The following table contains the maximum atomic spin moment and maximum gap near the Fermi level of 11 point defects in crystals that contain cadmium. All values are calculated, using HSE06 in VASP. Structural relaxation was carried out separately, with PBE, before the present calculations.

```
crystal    crystal structure                                      defect  max. spin moment of an atom (μB)  max. gap near the Fermi level (eV)
CdHgS2                    Cm                  Cu-doped, cell of 36 atoms                               0.4                                 0.5
Cd2TeSe                P-4m2                  As-doped, cell of 32 atoms                               0.2                                 0.7
MgZn2CdO4               P3m1                   N-doped, cell of 32 atoms                               0.5                                 1.1
CdTe             zinc blende                Cd vacancy, cell of 31 atoms                               0.2                                 1.2
Cd2SeS                  P3m1                   P-doped, cell of 36 atoms                               0.2                                 1.3
MgZn4CdO6                 Cm  Zn vacancy (site 2 of 4), cell of 23 atoms                               0.5                                 1.3
Ga2CdTe4                 I-4                  Cu-doped, cell of 35 atoms                               0.2                                 1.4
ZnCdTe2                  R3m                                      25% Mn                               4.5                                 1.5
Al2CdTe4                 I-4                  Au-doped, cell of 35 atoms                               0.1                                 1.6
CdI2                       –           Tl-doped, sheet, cell of 36 atoms                               0.3                                 2.1
CdF2                fluorite                Cd vacancy, cell of 23 atoms                               0.2                                 5.1
```

No clear relation between the maximum atomic spin moment and the maximum gap near the Fermi level is apparent in this table. The maximum gap near the Fermi level ranges from 0.5 eV for Cu-doped CdHgS2 to 5.1 eV for the Cd vacancy in CdF2.